For 10 point defects in crystals that contain zirconium, this entry gives defect formation energy, outward shift of the neighbours and maximum shift of a host atom as obtained from PET-OMat-S calculations in UPET.

| crystal | crystal structure | defect | defect formation energy (eV) | mean outward shift of neighbours (Å) | max. shift of a host atom (Å) |
|---|---|---|---|---|---|
| Zr2HfS6 | P-3m1 | S vacancy (next to 1 Hf, 3 S and 3 Zr), cell of 35 atoms | −0.185 | −0.176 | 0.70 |
| ZrHfSe4 | R-3m | Se vacancy (next to 1 Hf, 3 Se and 3 Zr), cell of 23 atoms | 0.505 | −0.195 | 0.68 |
| ZrCuSiAs | P4/nmm | As-on-Cu antisite, cell of 32 atoms | 2.120 | 0.102 | 0.23 |
| ZrO2 | P4_2/nmc | Zr vacancy, cell of 23 atoms | 16.164 | 0.169 | 0.20 |
| Zr2As3P | Pm | As vacancy (site 4 of 6), cell of 23 atoms | 2.106 | 0.000 | 0.17 |
| ZrTiSi2 | Pmc2_1 | Zr vacancy, cell of 31 atoms | 3.429 | −0.117 | 0.17 |
| YZr2Hf | P3m1 | Zr-on-Y antisite (site 1 of 3), cell of 48 atoms | −0.226 | −0.038 | 0.08 |
| Zr3Sn | Pm-3n | Sn vacancy, cell of 31 atoms | 3.905 | −0.002 | 0.03 |
| Zr4CuHg | P4/mmm | Zr-on-Hg antisite, cell of 24 atoms | 0.794 | −0.005 | 0.02 |
| Zr3HfC3N | R3m | Hf-on-Zr antisite (site 1 of 3), cell of 32 atoms | −0.163 | −0.015 | 0.02 |

A mean maximum shift of a host atom of 0.37 Å holds for the 4 crystals that contain hafnium. For the remaining crystals it is 0.14 Å. No clear relation between maximum shift of a host atom and outward shift of the neighbours appears in this table. The defects are neutral, and their energies are for atoms exchanged with the pure elements.